**Sheets that contain sulfur, with calculated electron affinity, minimum direct gap and ionisation energy**

For 7 sheets that contain sulfur, the electron affinity, minimum direct gap and ionisation energy were calculated with rev-vdW-DF2 in CP2K 2026.2 and collected in the table below. Before these calculations, all structures had been relaxed using r2SCAN+D3(BJ).

\begin{tabular}{lrrrr}
\hline
crystal & form & electron affinity (eV) & minimum direct gap (eV) & ionisation energy (eV) \\
\hline
HfSn3S8 & 2 layers & 6.21 & 0.929 & 7.1 \\
MoSeS & single layer & 4.21 & 1.556 & 5.8 \\
GaInSeS & 2 layers & 4.01 & 1.875 & 5.5 \\
ZrHf3Se3S5 & single layer & 5.35 & 0.890 & 6.1 \\
Hf4TiSnS12 & 2 layers & 6.10 & 0.497 & 6.6 \\
Ga3In3Se4S2 & 2 layers & 4.51 & 1.252 & 5.7 \\
HfS2 & 3 layers & 5.31 & 1.975 & 6.6 \\
\hline
\end{tabular}

Crystals with a larger minimum direct gap tended to have a smaller electron affinity. Compared with MoSeS, HfS2 had a larger minimum direct gap, 1.975 eV against 1.556 eV, but a larger electron affinity, 5.31 eV against 4.21 eV, contrary to the tendency.

The minimum direct gap ranged from 0.497 eV for Hf4TiSnS12 to 1.975 eV for HfS2. Divided into the 4 crystals that contain hafnium and the remaining ones, the table gave mean values of minimum direct gap of 1.073 eV and 1.561 eV.